Listed below are the surface energy and mean nearest-neighbour distance of 13 films with (11-20) faces that contain iodine. The numbers come from calculations with PET-MAD-S 1.6 as the method and UPET 0.3.1 as the code.

```
crystal	crystal structure	film	surface energy (J/m²)	mean nearest-neighbour distance (Å)
Li4IN(11-20)	R-3m	7.7 Å	0.223	2.09
Zn2AsI(11-20)	P3m1	8.3 Å	0.286	2.44
BaSrI2F2(11-20)	R-3m	6.4 Å	0.193	2.85
AgAuI2(11-20)	R3m	4.6 Å	0.064	2.69
Zn2PI(11-20)	R3m	6.0 Å	0.380	2.35
Cd2PI(11-20)	R3m	6.5 Å	0.310	2.55
CaHgI2F2(11-20)	R-3m	7.8 Å	0.019	2.41
Na3I2Cl(11-20)	P-3m1	6.6 Å	0.259	2.93
Ca2PI(11-20)	R-3m	8.6 Å	0.771	2.87
SrZrPI(11-20)	R3m	6.0 Å	0.607	2.78
KSr2AsI2(11-20)	P-6m2	6.7 Å	0.458	3.20
Sr2IBrCl2(11-20)	R3m	7.2 Å	0.337	2.93
ScCu2IN2(11-20)	P-6m2	9.7 Å	0.519	2.10
```

The mean nearest-neighbour distance spans from 2.09 Å for Li4IN(11-20) to 3.20 Å for KSr2AsI2(11-20). The surface energy and the mean nearest-neighbour distance show no clear relation in this table.